**Table of volume per atom and net spin moment per atom for crystals of space group P2/c**

Calculations with PBE+U in VASP 6.6.1 gave the volume per atom and net spin moment per atom of 12 crystals of space group P2/c. These values are collected in the table. Unlike the other columns, the mean atomic mass is fixed by the formula. It was not calculated.

| crystal | volume per atom (Å³) | mean atomic mass (u) | net moment per atom (μB) |
|---|---|---|---|
| GdTaO4 | 13.00 | 67.0 | 1.17 |
| V3Ag2BiO8 | 13.07 | 50.4 | 0.14 |
| FeNiCu2O4 | 11.50 | 38.2 | 0.75 |
| KV2CoO7 | 12.34 | 28.4 | 0.00 |
| CsTiV2O7 | 14.31 | 35.9 | 0.09 |
| FeAgMo2O8 | 12.29 | 40.3 | 0.42 |
| CsV2FeO7 | 14.20 | 36.6 | 0.00 |
| CrAgF4 | 14.89 | 39.3 | 0.50 |
| Cs2V2OF10 | 20.23 | 38.2 | 0.00 |
| Mn3GaAg2O8 | 11.96 | 41.3 | 0.71 |
| Rb2VCrF8 | 16.09 | 35.5 | 0.42 |
| Rb2V2OF10 | 18.45 | 31.9 | 0.00 |

Split the table in two. The 7 crystals that contain vanadium average 0.09 μB in net spin moment per atom. The others average 0.71 μB. Crystals with a larger net spin moment per atom mostly have a higher mean atomic mass as well. Check FeNiCu2O4 and V3Ag2BiO8 for yourself. FeNiCu2O4 has the larger net spin moment per atom (0.75 μB, against 0.14 μB for V3Ag2BiO8), yet its mean atomic mass (38.2 u) is lower than that of V3Ag2BiO8 (50.4 u).